# Calculated band gaps of crystals that contain calcium

For 17 crystals that contain calcium, the band gaps were calculated with LDA in ABINIT. The results follow. The crystal structures were relaxed beforehand with PBE. The column of mean atomic mass derives from composition alone.

```
crystal,structure,band gap (eV),mean atomic mass (u)
CaTi2PbO6,Amm2,2.216,44
CaSnPN,R3m,0.000,51
Ca3MgF8,Cmmm,6.202,25
CaZrTiPbO6,F-43m,2.424,48
CaTi2SnO6,Amm2,1.776,35
SrCaAl2O6,P4/mmm,0.000,28
Sr2CaHf2O7,I4mm,3.487,57
CaZn2N2,P-3m1,0.634,40
Ca2ZrTiO6,Fm-3m,2.377,32
BaCaTi2O6,P4/mmm,1.733,37
CaHfPN,R3m,0.000,66
Ca2SbPO6,Fm-3m,2.033,33
SrCaTi2O6,P4/mmm,1.779,32
Sr2CaTi2O7,I4mm,1.794,35
CaZrHfPbO6,F-43m,2.915,61
BaCaHf2O6,P4/mmm,3.511,63
CaCuO2,P4/mmm,0.000,34
```

Dividing the table by whether the crystals contain nitrogen gives 3 crystals with a mean band gap of 0.211 eV and a remainder with a mean of 2.303 eV. No clear relation between band gap and mean atomic mass is apparent in this table.